Listed below are the calculated band gap and ionisation energy of 14 films that contain chlorine. The calculations were done with HSE06@PBE in GPAW. Before these calculations, the structures were relaxed with a different method, PBEsol.

```
crystal          crystal structure                     film  band gap (eV)  ionisation energy (eV)
Ca2NCl(11-20)                 R-3m                    9.0 Å            2.0                   3.559
Ca2SbCl(11-20)                P3m1                   11.4 Å            1.9                   4.276
Cs2AgAuCl4(001)                  –  11 Å, Au at the surface            2.8                   5.945
Cs2BrCl(11-20)                R-3m                    7.5 Å            4.9                   6.125
NaAgCl2(110)                P4/mmm                   11.0 Å            3.0                   6.207
Li2HCl(10-10)                 R-3m                    3.8 Å            4.3                   6.327
LiAgCl2(10-10)                R-3m                    4.3 Å            3.0                   6.337
CsCl(110)                CsCl type                    5.7 Å            5.6                   6.462
RbCl(110)                CsCl type                   16.5 Å            5.6                   6.489
NaClO3(001)                 P2_1/m                    6.2 Å            6.9                   7.842
LiCl(001)                rock salt                    7.7 Å            7.0                   7.985
Na3YCl6(11-20)                 R-3                   14.1 Å            6.1                   8.078
BaCl2(10-10)                 P-62m                    6.9 Å            6.7                   8.541
CaCl2(311)                fluorite                   10.0 Å            6.6                   8.971
```

The ionisation energy ranges from 3.559 eV for Ca2NCl(11-20) to 8.971 eV for CaCl2(311). In most cases, a larger band gap goes together with a higher ionisation energy. The trend does not hold for LiCl(001) and CaCl2(311). Although LiCl(001) has the larger band gap of the two (7.0 eV against 6.6 eV), its ionisation energy is lower than that of CaCl2(311) (7.985 eV against 8.971 eV). Here, too, the tendency does not hold for Cs2BrCl(11-20) compared with LiAgCl2(10-10). With 4.9 eV, Cs2BrCl(11-20) has the larger band gap of the two (against 3.0 eV for LiAgCl2(10-10)), but its ionisation energy, 6.125 eV, is lower than that of LiAgCl2(10-10), 6.337 eV. The 3 crystals that contain calcium have a mean ionisation energy of 5.602 eV, compared with 6.940 eV for the remaining crystals.